**Crystals that contain phosphorus compared by static permittivity and Poisson's ratio**

For 6 crystals that contain phosphorus the table gives static permittivity and Poisson's ratio, each value calculated at the PBE level with VASP 6.6.1.

<table>
<tr><th>crystal</th><th>structure</th><th>static relative permittivity</th><th>Poisson's ratio</th></tr>
<tr><td>LiBeP</td><td>P4/nmm</td><td>15.2</td><td>0.2216</td></tr>
<tr><td>Mg4PCl5</td><td>P-62m</td><td>9.6</td><td>0.3347</td></tr>
<tr><td>TaNbP2O10</td><td>P4mm</td><td>11.5</td><td>0.2579</td></tr>
<tr><td>AlP</td><td>zinc blende</td><td>10.4</td><td>0.2607</td></tr>
<tr><td>AlGa4P5</td><td>I-4m2</td><td>12.4</td><td>0.2342</td></tr>
<tr><td>GaAlP2</td><td>R3m</td><td>11.6</td><td>0.2446</td></tr>
</table>

Mg4PCl5 comes out with the highest Poisson's ratio in the table, 0.3347, while LiBeP has the lowest, 0.2216. If you list the crystals by static permittivity, the Poisson's ratios come out in precisely the opposite order, without a single exception.